Calculated minimum direct gap, lattice parameter a and formation energy of crystals of space group P4mm

The table lists the minimum direct gap, lattice parameter a and formation energy of 11 crystals of space group P4mm, calculated with vdW-DF-C09 in SIESTA. The column of mean atomic mass comes from the chemical formula alone.

```
crystal    minimum direct gap (eV)  a (Å)  formation energy (eV/atom)  mean atomic mass (u)
MgTiSe3                      0.532  4.979                      -0.831                  61.8
MgTiS3                       0.887  4.683                      -1.233                  33.7
CdSn5O6                      0.899  3.908                      -1.396                  66.8
ZnSn5O6                      1.134  3.874                      -1.466                  62.9
MgSn5O6                      1.496  3.886                      -1.666                  59.5
MgSnO2                       1.745  3.880                      -1.973                  43.8
TiSnPb2O6                    2.186  4.003                      -2.076                  67.7
ZrSnPb2O6                    2.434  5.825                      -2.155                  72.0
HfTiPb2O6                    1.906  4.020                      -2.715                  73.7
ZrHfPb2O6                    2.338  5.836                      -2.780                  78.0
MgTiO3                       3.166  3.686                      -3.019                  24.0
```

Where the formation energy is higher, the minimum direct gap is usually smaller. TiSnPb2O6 runs against this: its formation energy is higher than that of HfTiPb2O6 (-2.076 eV/atom against -2.715 eV/atom), yet its minimum direct gap is larger (2.186 eV against 1.906 eV).

Range of the formation energy: from -3.019 eV/atom for MgTiO3 to -0.831 eV/atom for MgTiSe3. The mean formation energy is -2.431 eV/atom among the 4 crystals that contain lead and -1.655 eV/atom among the others. Not all crystals here are known to be makeable. Some exist only as calculated structures.